The table lists the density of states near the Fermi level, net spin moment per atom and degree of spin polarisation near the Fermi level of 12 crystals of three elements. All values were calculated with WC in GPAW. Before the calculations, each structure was relaxed with PBEsol.

\begin{tabular}{lrrrr}
\hline
crystal & structure & DOS within 0.2 eV of the Fermi level (states/eV per atom) & net moment per atom (μB) & degree of spin polarisation (\%) \\
\hline
Fe2CoPt & I4/mmm & 1.118 & 1.76 & 26.9 \\
Fe2Co5Pt3 & P3m1 & 1.150 & 1.42 & 54.0 \\
MnFeAs & P-62m & 0.567 & 1.40 & 65.8 \\
CoNiCu & Imm2 & 1.169 & 0.74 & 72.8 \\
TiCoO3 & R-3 & 0.624 & 0.60 & 100.0 \\
AlCo2Pt & Pmmm & 1.154 & 0.59 & 61.2 \\
Co3Au3Sn2 & Amm2 & 1.168 & 0.52 & 62.6 \\
AlCoCu & Fmmm & 0.565 & 0.37 & 51.6 \\
V3Mn3Sn2 & Amm2 & 0.866 & 0.35 & 25.0 \\
FeCoB2 & Pmc2\_1 & 0.580 & 0.25 & 61.6 \\
CoNi3B2 & Fmm2 & 0.721 & 0.12 & 14.9 \\
CoNiW2 & P4/mmm & 1.209 & 0.11 & 0.3 \\
\hline
\end{tabular}

The highest density of states near the Fermi level belongs to CoNiW2 (1.209 states/eV per atom), the lowest density of states near the Fermi level to AlCoCu (0.565 states/eV per atom). Sorting by density of states near the Fermi level leaves the degree of spin polarisation near the Fermi level scattered without a visible pattern.